Using Quantum ESPRESSO 7.5 with PBEsol, we calculated the volume per atom and density of 14 crystals that contain nitrogen. Here are the numbers. The mean atomic mass column is derived from the formula alone and is not part of the computed results.

| crystal | volume per atom (Å³) | mean atomic mass (u) | density (g/cm³) |
|---|---|---|---|
| AlIn2P2N (P3m1) | 20.189 | 55.4 | 4.6 |
| Mg4N (Pm-3m) | 16.880 | 22.2 | 2.2 |
| LaYN2 (P4/mmm) | 16.280 | 64.0 | 6.5 |
| SrVN2 (P2_1/c) | 14.514 | 41.6 | 4.8 |
| ScGaInN3 (Cm) | 13.574 | 45.3 | 5.5 |
| MgAgN (half-Heusler) | 13.451 | 48.7 | 6.0 |
| Al2Ga2PN3 (Pm) | 12.923 | 33.3 | 4.3 |
| Ga2InN3 (Cm) | 12.660 | 49.4 | 6.5 |
| YSc2GaN4 (R-3m) | 11.473 | 38.1 | 5.5 |
| Cr3GaN (Pm-3m) | 10.772 | 47.9 | 7.4 |
| Sc4AlGaN6 (P4/mmm) | 10.507 | 30.0 | 4.7 |
| GaCo3N (Pm-3m) | 10.061 | 52.1 | 8.6 |
| ScAlGaN3 (Imm2) | 9.704 | 30.6 | 5.2 |
| AlB2N3 (P6_3mc) | 7.394 | 15.1 | 3.4 |

Crystals with a higher mean atomic mass tend to have a higher density as well, though not in every case. The trend does not hold for AlIn2P2N and ScGaInN3. The mean atomic mass is 55.4 u for AlIn2P2N and 45.3 u for ScGaInN3, while the density is 4.6 g/cm³ for AlIn2P2N, which is lower than the 5.5 g/cm³ of ScGaInN3. A volume per atom of 20.189 Å³, against 13.574 Å³ for ScGaInN3, is what makes AlIn2P2N the less dense crystal, despite its heavier atoms.